This screening covers 10 crystals of space group I4/mmm. For each crystal, the formation energy and minimum optical phonon frequency were computed at the LDA level using VASP 6.6.1.

```
crystal        formation energy (eV/atom)  min. optical phonon at Γ (cm⁻¹)
CsZn2Al2                            0.200                              -31
RbZn2Al2                            0.154                               38
KZn2Al2                             0.100                               40
NaZn2Al2                            0.079                              112
SrZn2Ag2                           -0.205                               68
SrAl2Ag2                           -0.280                               42
Hf4CN2                             -1.585                              131
LiBrF                              -1.933                             -233
Th2SeN2                            -2.119                               67
Ba2LiLaTi4O12                      -3.481                             -201
```

Within this set, the minimum optical phonon frequency does not follow the formation energy in any evident way. The series NaZn2Al2 112 cm⁻¹, KZn2Al2 40 cm⁻¹, RbZn2Al2 38 cm⁻¹, CsZn2Al2 -31 cm⁻¹ differs only in one element, taken from successive rows of one group. Each step down the group lowers the minimum optical phonon frequency. The minimum optical phonon frequency of Hf4CN2 is the highest in this set, at 131 cm⁻¹. At the other end, LiBrF has a minimum optical phonon frequency of -233 cm⁻¹. In the table of phonon frequencies, imaginary frequencies are listed as negative numbers. Where such a value appears, the structure is not stable as given.